### Band gaps of crystals of space group P2

For 11 crystals of space group P2, the band gaps were calculated with PBE using CP2K 2026.2, and the results are given below. Geometries were taken from a prior relaxation with PBEsol. No calculation is needed for the mean atomic mass, which follows from the formula.

| crystal | band gap (eV) | mean atomic mass (u) |
|---|---|---|
| HfNbMo2O8 | 0.0 | 49.3 |
| ZrTaWMoSi8 | 0.0 | 64.7 |
| Hg2TeSe | 0.4 | 151.9 |
| K3Na3Sb2O8 | 2.1 | 34.9 |
| KNa5Sb2O8 | 2.3 | 32.8 |
| MgTiTa2O8 | 2.8 | 46.8 |
| MgTa2SiO8 | 3.4 | 45.2 |
| YScTaNbO8 | 3.8 | 44.6 |
| MgZrTa2O8 | 3.9 | 50.5 |
| MgHfTa2O8 | 4.0 | 57.7 |
| YScTa2O8 | 4.2 | 52.0 |

No clear connection between the mean atomic mass and the band gap appears in these data. The series MgTiTa2O8 2.8 eV, MgZrTa2O8 3.9 eV, MgHfTa2O8 4.0 eV shows the band gap rising at every step down the group. The mean band gap is 3.2 eV for the 7 crystals that contain tantalum and 1.2 eV for the others.